Computed values of band gap and effective electron mass for crystals of four elements

The table below lists the band gap and effective electron mass of 10 crystals of four elements, as calculated with r2SCAN in VASP. The geometries were taken from an earlier relaxation carried out with PBEsol. The mean atomic mass is included for reference. It is fixed by the formula and does not come from the calculations.

```
crystal             band gap (eV)  mean atomic mass (u)  electron mass (mₑ)
Sr3ZrHfO7 (I4mm)             3.88                    54                0.54
BaSrZr2O6 (Fm-3m)            3.82                    50                0.51
BaSrHf2O6 (Cmmm)             4.20                    68                0.49
Na2AlGaO4 (Pc)               3.94                    26                0.41
Pb2SbAs3O12 (P312)           2.40                    53                0.40
YAlInN3 (P2_1)               2.49                    45                0.39
Y2Sc2InN5 (R3m)              0.97                    45                0.38
K2Na2I2O (I4/mmm)            1.98                    56                0.34
CaY4CdSe8 (F-43m)            1.77                    81                0.32
YSc6InN8 (C2/m)              0.77                    37                0.31
```

The band gap and the effective electron mass are seen to rise together in most cases, so that crystals with a larger band gap tend to show a larger effective electron mass. The trend does not hold for BaSrHf2O6 and Sr3ZrHfO7: although BaSrHf2O6 has the larger band gap of the two (4.20 eV against 3.88 eV), its effective electron mass of 0.49 mₑ is smaller than the 0.54 mₑ of Sr3ZrHfO7. The effective electron mass ranges from 0.31 mₑ for YSc6InN8 to 0.54 mₑ for Sr3ZrHfO7.